Crystals of space group C222 that contain molybdenum compared by volume per atom, lattice parameter c, density and lattice parameter b

For 6 crystals of space group C222 that contain molybdenum, the volume per atom, lattice parameter c, density and lattice parameter b listed here come from calculations with r2SCAN, carried out in GPAW 26.7.0.

| crystal | volume per atom (Å³) | c (Å) | density (g/cm³) | b (Å) |
|---|---|---|---|---|
| WMo2Si6 | 13.373 | 6.595 | 7.509 | 7.949 |
| W2MoSi6 | 13.388 | 6.605 | 8.712 | 7.952 |
| HfMo2Si6 | 14.244 | 6.524 | 6.980 | 8.168 |
| Ta2MoSi6 | 14.124 | 6.533 | 8.182 | 8.259 |
| Ti2VMoSi8 | 13.488 | 4.668 | 4.794 | 8.490 |
| Ti2Al6Mo | 16.115 | 6.892 | 4.048 | 8.491 |

Broadly speaking, a larger lattice parameter b goes hand in hand with a larger volume per atom in this table. The comparison between Ti2VMoSi8 and HfMo2Si6 breaks the pattern. The lattice parameter b is 8.490 Å for Ti2VMoSi8 and 8.168 Å for HfMo2Si6, but the volume per atom of Ti2VMoSi8, 13.488 Å³, is smaller than the 14.244 Å³ found for HfMo2Si6. The lattice parameter b spans a range from 7.949 Å for WMo2Si6 up to 8.491 Å for Ti2Al6Mo.